# Computed band gap and ionisation energy in films with (0001) faces

The values in this table were calculated, not taken from elsewhere: band gap and ionisation energy for 10 films with (0001) faces, from PBE runs in VASP 6.6.1.

```json
[
  {"crystal": "SiO2(0001)", "crystal structure": "P3_121", "film": "7.4 Å", "band gap (eV)": 3.509, "ionisation energy (eV)": 8.4},
  {"crystal": "GeO2(0001)", "crystal structure": "P3_121", "film": "13.4 Å", "band gap (eV)": 3.215, "ionisation energy (eV)": 8.3},
  {"crystal": "GaIn3O6(0001)", "crystal structure": "–", "film": "10 Å, Ga at the surface", "band gap (eV)": 1.608, "ionisation energy (eV)": 7.0},
  {"crystal": "Al2O3(0001)", "crystal structure": "R-3c", "film": "8.8 Å", "band gap (eV)": 4.676, "ionisation energy (eV)": 6.5},
  {"crystal": "In2Se3(0001)", "crystal structure": "R-3c", "film": "6.3 Å", "band gap (eV)": 0.700, "ionisation energy (eV)": 5.7},
  {"crystal": "GdH3O3(0001)", "crystal structure": "P6_3/m", "film": "5.4 Å", "band gap (eV)": 3.018, "ionisation energy (eV)": 5.4},
  {"crystal": "Ga3InO6(0001)", "crystal structure": "–", "film": "9 Å, In at the surface", "band gap (eV)": 1.660, "ionisation energy (eV)": 5.4},
  {"crystal": "Sn(0001)", "crystal structure": "P6_3/mmc", "film": "3.8 Å, H-capped", "band gap (eV)": 0.457, "ionisation energy (eV)": 5.0},
  {"crystal": "Si(0001)", "crystal structure": "P6_3/mmc", "film": "15.9 Å, H-capped", "band gap (eV)": 0.668, "ionisation energy (eV)": 4.5},
  {"crystal": "SrMgCdP2(0001)", "crystal structure": "–", "film": "15 Å, Mg at the surface", "band gap (eV)": 1.103, "ionisation energy (eV)": 3.8}
]
```

The lowest ionisation energy belonged to SrMgCdP2(0001) (3.8 eV) and the highest ionisation energy to SiO2(0001) (8.4 eV). Crystals with a larger band gap mostly had a higher ionisation energy as well. One exception was Al2O3(0001): its band gap was larger than that of GeO2(0001) (4.676 eV against 3.215 eV), yet its ionisation energy was lower (6.5 eV against 8.3 eV). Another exception was GdH3O3(0001). Its band gap of 3.018 eV was larger than the 1.608 eV of GaIn3O6(0001), but its ionisation energy, 5.4 eV, was lower than the 7.0 eV of GaIn3O6(0001).